Crystals of four elements: density of states at the Fermi level and net spin moment per atom

This log entry collects the density of states at the Fermi level and net spin moment per atom of 9 crystals of four elements, calculated at the r2SCAN level in the unnamed code. No relaxation was part of these runs. The structures had already been relaxed with PBE. For reference, the mean atomic mass is read off the formula rather than calculated. Calculations of this type leave open whether all these crystals can be made, and a number of them exist only on paper.

| crystal | structure | DOS at the Fermi level (states/eV per atom) | net moment per atom (μB) | mean atomic mass (u) |
|---|---|---|---|---|
| Cu2GeSnO6 | R3 | 0.640 | 0.200 | 41 |
| Ti2GaCuO6 | P4/mmm | 0.507 | 0.026 | 32 |
| Sr2ZrVO6 | P4/mmm | 0.200 | 0.100 | 41 |
| Mn3Pd3AsP2 | P-62m | 0.298 | 1.337 | 69 |
| Ca2TiRuO6 | I4/m | 0.254 | 0.200 | 33 |
| La2ScTiO6 | I4/m | 0.378 | 0.097 | 47 |
| TiRuPb2O6 | I4/m | 0.251 | 0.200 | 66 |
| Mn3Co3AsP2 | P-62m | 0.384 | 1.066 | 53 |
| Mn6AlAuC2 | P4/mmm | 0.551 | 1.744 | 58 |

There is a general tendency for a larger net spin moment per atom to come with a higher mean atomic mass. An exception is Ca2TiRuO6 against La2ScTiO6. Its net spin moment per atom is larger (0.200 μB against 0.097 μB), yet its mean atomic mass is lower (33 u against 47 u). Also off the trend are Mn3Co3AsP2 and TiRuPb2O6. The net spin moment per atom of Mn3Co3AsP2 is larger (1.066 μB against 0.200 μB), while its mean atomic mass is lower than that of TiRuPb2O6 (53 u against 66 u). Those that contain oxygen, 6 in number, average a net spin moment per atom of 0.137 μB. For the other crystals the mean is 1.382 μB. At the top of the range sits Mn6AlAuC2, with a net spin moment per atom of 1.744 μB. Ti2GaCuO6 is at the bottom with 0.026 μB.